Calculated with PBEsol in VASP 6.6.1, the mean nearest-neighbour distance and maximum atomic spin moment of 14 crystals of four elements are collected in the table below.

```
crystal               mean nearest-neighbour distance (Å)  max. spin moment of an atom (μB)
Sc2TiSbO6 (R3)                                      2.026                               0.3
AlNiBi2O6 (R3)                                      2.001                               0.8
La2AlFeO6 (R-3)                                     2.007                               0.9
CeLu2YO6 (R32)                                      2.172                               0.9
VCrCN (Cm)                                          2.004                               1.3
Mn2GaNiN (P4/mmm)                                   2.021                               1.6
MnFeCo2P2 (Pmn2_1)                                  2.194                               2.6
MnCo3Ni3Pt (P-4m2)                                  2.483                               2.7
Fe2Co6NiSi3 (I4/mmm)                                2.377                               2.7
LiCrSeS (Cm)                                        2.458                               2.7
BaMnSbP (I4/mmm)                                    2.782                               3.2
MnCoNi5Pt (Immm)                                    2.471                               3.3
SrEu2IrO6 (Fm-3m)                                   2.159                               6.5
GdYPt2Bi2 (R3m)                                     2.879                               6.8
```

Of all entries, GdYPt2Bi2 has the largest maximum atomic spin moment, at 6.8 μB, and Sc2TiSbO6 the smallest, at 0.3 μB. Crystals with a larger maximum atomic spin moment mostly have a larger mean nearest-neighbour distance as well. Not every pair follows this. For SrEu2IrO6, the maximum atomic spin moment is larger than for MnCo3Ni3Pt (6.5 μB against 2.7 μB), but the mean nearest-neighbour distance is smaller (2.159 Å against 2.483 Å). A further exception is VCrCN: its maximum atomic spin moment of 1.3 μB is larger than the 0.3 μB of Sc2TiSbO6, yet its mean nearest-neighbour distance, 2.004 Å, is smaller than that of Sc2TiSbO6 (2.026 Å). A mean maximum atomic spin moment of 4.3 μB is found for the 3 crystals that contain platinum, against 2.1 μB for the others.